For 10 crystals that contain phosphorus, the table gives density and mean nearest-neighbour distance as calculated with LDA in CP2K 2026.2. The formula alone fixes the mean atomic mass, so it is not a result of the calculations.

```
crystal         structure  density (g/cm³)  mean atomic mass (u)  mean nearest-neighbour distance (Å)
B3PN2               I-4m2             3.40                 15.24                                1.659
MgGaP2C2             Pmm2             2.98                 30.00                                1.904
Al2Ga2PN3              Pm             4.36                 33.30                                1.950
CaGeBP             P4/nmm             3.72                 38.62                                2.214
Al2Ga2AsP3           Amm2             3.67                 45.16                                2.355
Ga4P3                R-3m             5.27                 53.12                                2.469
Zr4P4C             I4/mmm             4.01                 55.64                                2.420
ZrCoP        half-Heusler             6.86                 60.38                                2.424
In6AsP2N3            P3m1             5.98                 72.32                                2.278
In10SbAs6P3            P1             5.50                 90.62                                2.579
```

In most cases, the crystals with the higher density also have the higher mean atomic mass. Exceptions exist. For Al2Ga2PN3, the density is 4.36 g/cm³ and the mean atomic mass 33.30 u, for Al2Ga2AsP3 they are 3.67 g/cm³ and 45.16 u, so the density of Al2Ga2PN3 is higher while its mean atomic mass is lower. Density equals mean atomic mass divided by volume per atom. The atoms of Al2Ga2AsP3 are heavier than those of Al2Ga2PN3, but the volume per atom is larger still (20.44 Å³ against 12.67 Å³), so Al2Ga2AsP3 is less dense. Likewise, ZrCoP combines a higher density than In10SbAs6P3 (6.86 g/cm³ against 5.50 g/cm³) with a lower mean atomic mass (60.38 u against 90.62 u). Although its atoms are heavier, In10SbAs6P3 is less dense than ZrCoP, because they take up more room: 27.37 Å³ per atom against 14.62 Å³. Density is mean atomic mass over volume per atom, so the larger volume outweighs the extra mass. ZrCoP has the highest density, 6.86 g/cm³, and MgGaP2C2 the lowest, 2.98 g/cm³. Calculations of this kind do not show whether all these crystals can be made. Some exist only on paper.